### Computed volume per atom and net spin moment per atom in crystals of space group Cm that contain copper

This table gives calculated values of the volume per atom and net spin moment per atom for 10 crystals of space group Cm that contain copper. The calculations used PBE as implemented in VASP 6.6.1.

```
crystal       volume per atom (Å³)  net moment per atom (μB)
CoCu                         11.46                     0.799
MgCu5O6                      11.77                     0.154
Ni5Cu                        11.08                     0.462
Al3In2CuO8                   11.42                     0.007
Mn2CuAuSb2                   20.55                     0.000
Co4NiCu                      11.04                     1.191
BeCu3O4                      10.20                     0.284
YAl5Fe2Cu5                   14.36                     0.000
CoNi4Cu                      11.08                     0.675
Mg2Zn2CdCuO6                 12.94                     0.083
```

On the whole, the crystals whose volume per atom is larger are those whose net spin moment per atom is smaller. CoCu and BeCu3O4 go against this tendency. The volume per atom of CoCu is larger (11.46 Å³ against 10.20 Å³), while its net spin moment per atom is larger: 0.799 μB against 0.284 μB. With 11.04 Å³ and 11.08 Å³, Co4NiCu and CoNi4Cu are nearly matched in volume per atom. In net spin moment per atom, however, they differ clearly: 1.191 μB for Co4NiCu and 0.675 μB for CoNi4Cu. Of the crystals in the table, Mn2CuAuSb2 has the largest volume per atom at 20.55 Å³, and BeCu3O4 has the smallest, at 10.20 Å³.